**Comparing elastic constant C13 and minimum optical phonon frequency among crystals of space group P3m1 that contain selenium**

The following table gives calculated values for the elastic constant C13 and minimum optical phonon frequency of 8 crystals of space group P3m1 that contain selenium. The calculations were carried out in CP2K with optB88-vdW.

```
crystal    C13 (GPa)  min. optical phonon at Γ (cm⁻¹)
Pt4Se5S3       28.52                               24
Zn3HgSeS3      40.06                               28
NbWSe2S2       11.42                               22
Ti3Se5S        14.43                               20
WSnSe2S2       15.32                               22
Sn3Se5S        17.56                               21
ZnPbSe2        19.88                               46
NbWTe2Se2      11.04                               16
```

There is a general tendency for the minimum optical phonon frequency to be higher where the elastic constant C13 is higher. Not every crystal fits this picture. For Sn3Se5S the elastic constant C13 is 17.56 GPa, which is higher than the 11.42 GPa of NbWSe2S2, but for NbWSe2S2 the minimum optical phonon frequency is 22 cm⁻¹, and that of Sn3Se5S, 21 cm⁻¹, is lower. Averaged over the 3 crystals that contain tungsten, the minimum optical phonon frequency comes to 20 cm⁻¹, compared with 28 cm⁻¹ for the others. Of the crystals in the table, ZnPbSe2 has the highest minimum optical phonon frequency, 46 cm⁻¹, and NbWTe2Se2 has the lowest, 16 cm⁻¹. These results do not settle whether each crystal can be made in practice. Some of the crystals considered here exist only on paper.